Values of density of states near the Fermi level and mean nearest-neighbour distance for films with (110) faces

The table lists the density of states near the Fermi level and mean nearest-neighbour distance of 16 films with (110) faces, calculated with AM05 in SIESTA.

```
crystal          crystal structure                     film  DOS within 0.2 eV of the Fermi level (states/eV per atom)  mean nearest-neighbour distance (Å)
YSc2N3(110)                 I4/mmm                    9.3 Å                                                       0.02                               2.2089
TiNi2SiGe2(110)                  –   8 Å, Ti at the surface                                                       0.53                               2.3361
NiSiGe(110)                      –   8 Å, Si at the surface                                                       0.28                               2.3563
MnCoNiPd(110)                 Pmm2                    6.5 Å                                                       0.97                               2.4316
TiFe(110)                        –  12 Å, Fe at the surface                                                       0.73                               2.4740
AlInP2(110)                      –   8 Å, Al at the surface                                                       0.29                               2.4894
Ti3ZnFe2(110)                    –  12 Å, Zn at the surface                                                       0.79                               2.5096
GaInP2(110)                      –   8 Å, Ga at the surface                                                       0.37                               2.5150
Ti3Fe2Ru(110)                    –  12 Å, Ru at the surface                                                       0.63                               2.5213
Ti3CrFe2(110)                    –  12 Å, Cr at the surface                                                       0.80                               2.5218
InP(110)                         –   8 Å, In at the surface                                                       0.34                               2.6259
LiBi(110)                   P4/mmm                   14.1 Å                                                       0.46                               3.1135
La2ZnCd(110)                     –  11 Å, Zn at the surface                                                       1.06                               3.1767
La2CdHg(110)                     –  11 Å, Hg at the surface                                                       1.04                               3.2170
LaCd(110)                        –  11 Å, Cd at the surface                                                       1.07                               3.2659
La2MgCd(110)                     –  11 Å, Mg at the surface                                                       1.09                               3.2939
```

The table shows a broad positive relation between mean nearest-neighbour distance and density of states near the Fermi level: a larger mean nearest-neighbour distance usually accompanies a higher density of states near the Fermi level. Counter to this, InP(110) combines a larger mean nearest-neighbour distance than MnCoNiPd(110) (2.6259 Å against 2.4316 Å) with a lower density of states near the Fermi level (0.34 states/eV per atom against 0.97 states/eV per atom). Of the crystals listed, La2MgCd(110) has the largest mean nearest-neighbour distance (3.2939 Å) and YSc2N3(110) the smallest (2.2089 Å). The mean nearest-neighbour distance of GaInP2(110), 2.5150 Å, is close to that of Ti3CrFe2(110), 2.5218 Å. Their density of states near the Fermi level differs markedly, 0.37 states/eV per atom against 0.80 states/eV per atom.